Table of formation energy, density and mean nearest-neighbour distance for crystals of space group R32

This section reports the formation energy, density and mean nearest-neighbour distance of 16 crystals of space group R32. The values were calculated with SIESTA 5.4.2, using AM05.

```
crystal	formation energy (eV/atom)	density (g/cm³)	mean nearest-neighbour distance (Å)
Co5Mo3	0.083	10.1	2.34
CdSiO3	-1.819	6.1	1.90
Nb5Mo3	0.110	9.2	2.64
NaLiBi2O6	-1.022	6.7	2.12
W5Mo3	0.096	15.8	2.58
LiCuRu2O6	-1.067	6.2	1.91
Cu5Sn	0.026	9.4	2.58
YScAl2O6	-3.383	4.8	1.93
Ta5Mo3	0.032	14.5	2.64
RbZn2BCl2O3	-1.868	2.9	1.92
Ru5Mo3	0.141	11.5	2.49
Ag5Sn	-0.030	10.4	2.90
Au5Sn	-0.057	17.2	2.90
LiFe2CuO6	-1.107	5.2	1.86
RbZn2BH2O3	-1.331	3.4	1.65
CdSnO3	-1.345	7.0	2.13
```

A broad positive relation between density and mean nearest-neighbour distance is observed: a higher density mostly goes with a larger mean nearest-neighbour distance. This does not hold for Ru5Mo3 compared with Nb5Mo3. With a higher density, 11.5 g/cm³ versus 9.2 g/cm³, Ru5Mo3 nonetheless has a smaller mean nearest-neighbour distance, 2.49 Å versus 2.64 Å.